The table lists the band gaps of 7 crystals of space group I-4, calculated with optB88-vdW in VASP. The crystal structures were relaxed beforehand with r2SCAN, a different method from the one used for these values. One column is not a calculated result: the mean atomic mass, which is fixed by the formula.

| crystal | mean atomic mass (u) | band gap (eV) |
|---|---|---|
| AlPO4 | 20.33 | 5.734 |
| Ga2HgS4 | 66.90 | 1.578 |
| LaLuNb2S8 | 63.01 | 0.965 |
| Ga2HgSe4 | 93.70 | 0.903 |
| Ga2HgTe4 | 121.49 | 0.660 |
| AlAgPbTe4 | 121.78 | 0.000 |
| GaInAu2S4 | 88.34 | 0.000 |

In most cases, a crystal with a higher mean atomic mass has a smaller band gap. Against this tendency, Ga2HgTe4 has a higher mean atomic mass than GaInAu2S4 (121.49 u against 88.34 u) and still a larger band gap (0.660 eV against 0.000 eV). For Ga2HgS4 1.578 eV, Ga2HgSe4 0.903 eV, Ga2HgTe4 0.660 eV, where a single element moves down its group, the band gap falls every time. Some of the crystals here exist only on paper, and calculations such as these do not reveal which of them can be made.